### Films that contain tin and their calculated minimum direct gap, electron affinity and mean nearest-neighbour distance

Calculated values of the minimum direct gap, electron affinity and mean nearest-neighbour distance are reported here for 16 films that contain tin. All calculations used HSE06 as implemented in the unnamed code.

| crystal | crystal structure | film | minimum direct gap (eV) | electron affinity (eV) | mean nearest-neighbour distance (Å) |
|---|---|---|---|---|---|
| Sn2Te5(100) | C2/m | 5.8 Å | 1.572 | 3.41 | 2.820 |
| GeSn4Te5(100) | I4 | 4.9 Å | 0.861 | 3.71 | 2.819 |
| MgSn2Pb2Se5(010) | Imm2 | 12.0 Å | 1.361 | 3.35 | 2.746 |
| CdSn4Se5(110) | I4/m | 13.2 Å | 1.167 | 3.55 | 2.723 |
| Ag2SnTe2Se(010) | Cmc2_1 | 6.7 Å | 1.673 | 4.13 | 2.682 |
| Zn2GeSnAs4(100) | I-4 | 8.6 Å | 0.940 | 4.65 | 2.449 |
| Ag2SnSeS2(100) | Cmc2_1 | 18.3 Å | 1.551 | 4.32 | 2.443 |
| Cd2SiSnP4(100) | I-4 | 11.5 Å | 1.494 | 3.87 | 2.360 |
| BeAg2SnS4(100) | I-4 | 5.6 Å | 2.970 | 3.28 | 2.203 |
| Ba2Sn3O8(110) | C2/m | 17.1 Å | 3.696 | 2.27 | 2.117 |
| Sr2SnO4(110) | Cmce | 5.2 Å | 3.667 | 1.70 | 2.112 |
| Ca2SnO4(100) | Pbam | 5.7 Å | 2.800 | 3.39 | 2.100 |
| SnPb3O6(11-20) | R-3 | 11.9 Å | 1.933 | 3.80 | 2.093 |
| CaSnO3(11-20) | R-3 | 5.5 Å | 3.974 | 3.12 | 2.046 |
| CdSnO3(11-20) | R3c | 5.5 Å | 2.377 | 4.65 | 2.044 |
| SnO2(110) | Pbcn | 7.3 Å | 3.178 | 5.30 | 1.989 |

Mean nearest-neighbour distance and minimum direct gap broadly run against each other in this set, with a larger mean nearest-neighbour distance usually matched by a smaller minimum direct gap. The tendency does not hold for Sn2Te5(100) compared with Zn2GeSnAs4(100). Although the mean nearest-neighbour distance of Sn2Te5(100) is larger, 2.820 Å as opposed to 2.449 Å, its minimum direct gap of 1.572 eV is larger than the 0.940 eV of Zn2GeSnAs4(100). A further exception concerns Ba2Sn3O8(110) and CdSnO3(11-20). Ba2Sn3O8(110) has the larger mean nearest-neighbour distance (2.117 Å against 2.044 Å), yet its minimum direct gap (3.696 eV) is larger than that of CdSnO3(11-20) (2.377 eV). Sr2SnO4(110) and SnPb3O6(11-20) have nearly the same mean nearest-neighbour distance (2.112 Å and 2.093 Å) but clearly different values of minimum direct gap (3.667 eV and 1.933 eV). In terms of minimum direct gap, CaSnO3(11-20) (3.974 eV) and GeSn4Te5(100) (0.861 eV) mark the two ends of the range. Separating the table into the 7 crystals that contain oxygen and the rest gives mean values of minimum direct gap of 3.089 eV and 1.510 eV, respectively.